Below you find the band gaps of 10 crystals of two elements. None of these values were measured. They were calculated with PBE in ABINIT. Before these calculations, the structures were relaxed. The method used for that step was LDA. Note the mean atomic mass in the table. It depends only on the formula and is not a calculation result.

| crystal | band gap (eV) | mean atomic mass (u) |
|---|---|---|
| AlN (wurtzite) | 4.4 | 20 |
| HfO2 (P2_1/c) | 4.2 | 70 |
| ZrO2 (P2_1/c) | 3.7 | 41 |
| AlP (wurtzite) | 1.9 | 29 |
| AlAs (wurtzite) | 1.7 | 51 |
| AlSb (wurtzite) | 1.1 | 74 |
| TaMo (CsCl type) | 0.0 | 138 |
| V2Co (antifluorite) | 0.0 | 54 |
| SiSn (Pmma) | 0.0 | 73 |
| Au3Sn (P-6m2) | 0.0 | 177 |

Now compare the mean atomic mass with the band gap. Crystals with a higher mean atomic mass mostly have a smaller band gap. This is a tendency, not a strict rule. Be careful with this trend. For AlSb, the mean atomic mass is 74 u and the band gap is 1.1 eV. For V2Co, the mean atomic mass is 54 u and the band gap is 0.0 eV. Here the higher mean atomic mass comes with a band gap that is larger. In AlN 4.4 eV, AlP 1.9 eV, AlAs 1.7 eV, AlSb 1.1 eV, the other elements stay the same. Only one element moves down a group. The band gap goes down at every step of this series.